## A survey of Poisson's ratio, formation energy, Young's modulus and bulk modulus in crystals that contain tellurium

For 8 crystals that contain tellurium, the Poisson's ratio, formation energy, Young's modulus and bulk modulus were calculated with PET-MAD-S 1.6+D3(BJ), using UPET. The results are collected in the table that follows.

| crystal | Poisson's ratio | formation energy (eV/atom) | Young's modulus (GPa) | bulk modulus (GPa) |
|---|---|---|---|---|
| GeSnTe3S (P1) | 0.2340 | -0.1844 | 31 | 19 |
| InTe (P-6m2) | 0.2670 | -0.4658 | 36 | 26 |
| Ga3In3Te2Se4 (Cm) | 0.2565 | -0.5869 | 41 | 28 |
| Sb4Te2Se3S (Pm) | 0.2583 | -0.2039 | 48 | 33 |
| Sb2TeSeS (P2/m) | 0.2695 | -0.1989 | 50 | 36 |
| AsPTe3 (C2/m) | 0.2737 | 0.0808 | 49 | 36 |
| Mg2Cd2TeSeS2 (Pm) | 0.3550 | -1.0886 | 44 | 50 |
| Ga3CuAsPTe2 (I2_12_12_1) | 0.2666 | -0.3826 | 87 | 62 |

Of all the entries, AsPTe3 shows the highest formation energy and Mg2Cd2TeSeS2 the lowest: 0.0808 eV/atom against -1.0886 eV/atom. No consistent connection between Young's modulus and formation energy can be read from these values.

Not every crystal in this list is known to be obtainable, and calculations of this sort cannot decide the question. A few exist only on paper.